Bulk modulus, elastic constant C33, Poisson's ratio and transverse speed of sound of crystals that contain nitrogen

The table below lists the bulk modulus, elastic constant C33, Poisson's ratio and transverse speed of sound of 7 crystals that contain nitrogen, calculated with PET-OMat-S in UPET.

| crystal | structure | bulk modulus (GPa) | C33 (GPa) | Poisson's ratio | transverse speed of sound (km/s) |
|---|---|---|---|---|---|
| Ga3InAs2N2 | P3m1 | 73.4 | 152.6 | 0.362 | 2.0 |
| NbCr2MoN2 | P4mm | 291.4 | 505.9 | 0.295 | 4.1 |
| InBSbN | P3m1 | 80.7 | 183.1 | 0.286 | 2.6 |
| NbMoN | P4/nmm | 279.4 | 492.1 | 0.284 | 4.0 |
| ZrHf4N5 | I4/mmm | 251.9 | 512.7 | 0.274 | 3.3 |
| ZrHf2N2 | R3m | 188.0 | 336.3 | 0.262 | 3.1 |
| ScAl2GaN4 | R-3m | 219.1 | 502.5 | 0.226 | 5.5 |

The highest elastic constant C33 in the table belongs to ZrHf4N5 (512.7 GPa), the lowest to Ga3InAs2N2 (152.6 GPa). As a rule, the higher the elastic constant C33, the higher the bulk modulus, though not without exceptions. NbCr2MoN2 and ZrHf4N5 break the rule: ZrHf4N5 has a higher elastic constant C33 (512.7 GPa against 505.9 GPa) and still a lower bulk modulus (251.9 GPa against 291.4 GPa).